Crystals that contain nitrogen, with computed mean nearest-neighbour distance and density of states near the Fermi level

The table below lists the mean nearest-neighbour distance and density of states near the Fermi level of 14 crystals that contain nitrogen, as calculated with r2SCAN+D4 in VASP.

```
crystal     structure  mean nearest-neighbour distance (Å)  DOS within 0.2 eV of the Fermi level (states/eV per atom)
TmN         rock salt                                2.395                                                       2.25
CsNO             Amm2                                1.893                                                       1.38
CsSN             Amm2                                2.079                                                       0.90
CsSeN            Amm2                                2.173                                                       0.86
In3Sb2N          Immm                                2.564                                                       0.32
Al4SbN3            Cm                                1.964                                                       0.23
AlGa4Sb3N2        R3m                                2.259                                                       0.14
GaB2PN2          P3m1                                1.723                                                       0.12
InB2PN2          P3m1                                1.788                                                       0.12
AlB2PN2          P3m1                                1.718                                                       0.12
InN           WC type                                2.359                                                       0.08
Al4As3N          Amm2                                2.181                                                       0.08
AlGa4As3N2        R3m                                2.164                                                       0.06
Al4AsN3            Cm                                1.965                                                       0.02
```

No clear relation between the mean nearest-neighbour distance and the density of states near the Fermi level can be seen in this table. Along AlB2PN2 1.718 Å, GaB2PN2 1.723 Å, InB2PN2 1.788 Å, where one element moves down its group while the rest is kept fixed, the mean nearest-neighbour distance increases steadily. The mean nearest-neighbour distance ranges from 1.718 Å for AlB2PN2 to 2.564 Å for In3Sb2N.

Calculations of this kind do not show whether all of these crystals can be made, and some of them exist only on paper.